Crystals that contain yttrium: formation energy, band gap and mean nearest-neighbour distance

This table holds calculated values of the formation energy, band gap and mean nearest-neighbour distance for 14 crystals that contain yttrium, obtained with PBE+D3(BJ) in VASP 6.6.1. The formula fixes the mean atomic mass, so this column does not depend on the calculations.

\begin{tabular}{lrrrr}
\hline
crystal & formation energy (eV/atom) & band gap (eV) & mean nearest-neighbour distance (Å) & mean atomic mass (u) \\
\hline
LaYTe6 (Amm2) & -1.03 & 0.00 & 3.13 & 124.18 \\
YZrCl2 (R3m) & -1.43 & 0.00 & 2.69 & 62.76 \\
YTaTe2Se2 (P-6m2) & -0.72 & 0.00 & 2.81 & 113.83 \\
YPTe2Se2 (P-6m2) & -0.48 & 0.00 & 2.82 & 88.84 \\
YAl2BN4 (Amm2) & -0.31 & 0.00 & 1.75 & 26.21 \\
YMoSe3 (P3m1) & -0.77 & 0.00 & 2.55 & 84.35 \\
CaYH2N (P-6m2) & -0.39 & 0.00 & 2.25 & 29.00 \\
YNbAs2Cl2 (P-6m2) & -0.57 & 0.00 & 2.75 & 67.09 \\
YTaBr8 (P2) & -1.49 & 1.41 & 2.55 & 90.91 \\
YInTe2Cl2 (Pc) & -1.26 & 1.61 & 2.68 & 88.30 \\
YTaCl8 (P2) & -1.77 & 2.01 & 2.39 & 55.35 \\
KYScTaO6 (P4mm) & -3.10 & 2.11 & 2.12 & 44.99 \\
KYTaInO6 (P4mm) & -2.56 & 2.15 & 2.13 & 51.98 \\
LuYCl6 (C2) & -2.41 & 4.66 & 2.59 & 59.57 \\
\hline
\end{tabular}

The table shows a general tendency for the mean atomic mass to increase along with the mean nearest-neighbour distance, although not in every case. Compared with YTaBr8, YNbAs2Cl2 has a larger mean nearest-neighbour distance, 2.75 Å against 2.55 Å, but a mean atomic mass that is lower, 67.09 u against 90.91 u. The mean nearest-neighbour distance is largest for LaYTe6, at 3.13 Å, and smallest for YAl2BN4, at 1.75 Å.